Calculated band gap and lattice parameter a of crystals of space group P-4m2

Using GPAW at the RPBE+D3 level, we calculated the band gap and lattice parameter a of 10 crystals of space group P-4m2. The results are tabulated below. Unlike the other columns, the mean atomic mass requires no calculation, as it is fixed by the formula.

\begin{tabular}{lrrr}
\hline
crystal & band gap (eV) & a (Å) & mean atomic mass (u) \\
\hline
GaAlP2 & 1.72 & 3.8957 & 40 \\
Mg2SeS & 3.06 & 4.0957 & 40 \\
Zn2SeS & 1.75 & 3.9162 & 60 \\
GaInP2 & 0.93 & 4.0396 & 62 \\
GaAlAs2 & 1.06 & 4.0489 & 62 \\
GaInAs2 & 0.00 & 4.1965 & 84 \\
Cd2SeS & 0.92 & 4.2520 & 84 \\
GaInSb2 & 0.00 & 4.5102 & 107 \\
MgHgI4 & 1.88 & 4.3774 & 122 \\
Hg2SeS & 0.00 & 4.3052 & 128 \\
\hline
\end{tabular}

The lattice parameter a ranges from 3.8957 Å for GaAlP2 to 4.5102 Å for GaInSb2. The mean atomic mass and the lattice parameter a broadly move together: crystals with a higher mean atomic mass mostly show a larger lattice parameter a. For GaInP2 and Mg2SeS the pattern is reversed: GaInP2 has the higher mean atomic mass (62 u vs 40 u) but the smaller lattice parameter a (4.0396 Å vs 4.0957 Å). A second departure from the trend is found for Hg2SeS and GaInSb2. Although the mean atomic mass of Hg2SeS is higher (128 u compared with 107 u), its lattice parameter a is smaller, at 4.3052 Å against 4.5102 Å for GaInSb2. The lattice parameter a increases at each step along GaInP2 4.0396 Å, GaInAs2 4.1965 Å, GaInSb2 4.5102 Å, in which a single element is replaced by the next one down its group.

With RPBE+D3, calculated band gaps tend to fall below the measured values.